**Calculated maximum atomic spin moment and gap between filled and empty levels of point defects in crystals that contain oxygen**

For 13 point defects in crystals that contain oxygen, the maximum atomic spin moment and gap between filled and empty levels below were computed with r2SCAN-L using VASP. The geometries come from an earlier relaxation with r2SCAN.

| crystal | crystal structure | defect | max. spin moment of an atom (μB) | gap between filled and empty levels (eV) |
|---|---|---|---|---|
| LiNbO3 | R3c | Ga-doped, cell of 40 atoms | 0.485 | 0.57 |
| Ta2O5 | Pmmn | 5% C | 0.025 | 0.56 |
| La2MgGeO6 | R-3 | Sb-doped, cell of 70 atoms | 0.321 | 0.43 |
| Sc2Si2O7 | C2/m | 16.7% Pb | 0.272 | 0.41 |
| YVO4 | I4_1/amd | Ru-doped, cell of 36 atoms | 0.649 | 0.19 |
| TiO2 | Pnma | P-doped, cell of 24 atoms | 0.367 | 0.13 |
| BiVO4 | I4_1/a | Zr-doped, cell of 24 atoms | 0.817 | 0.10 |
| InGaZnO4 | R3m | Li-doped, cell of 49 atoms | 0.211 | 0.00 |
| Sr2Ti3O8 | C2/m | Ta-doped, cell of 26 atoms | 0.497 | 0.00 |
| MoO2 | fluorite | P-doped, cell of 48 atoms | 1.778 | 0.00 |
| Ba2NbGaO6 | P4/mmm | Nb vacancy, cell of 39 atoms | 0.479 | 0.00 |
| CaGe2O5 | Pbam | In-doped, cell of 32 atoms | 0.188 | 0.00 |
| TiAl2O5 | Cmcm | Sn-doped, cell of 48 atoms | 0.290 | 0.00 |

These data show no clear trend of maximum atomic spin moment with gap between filled and empty levels.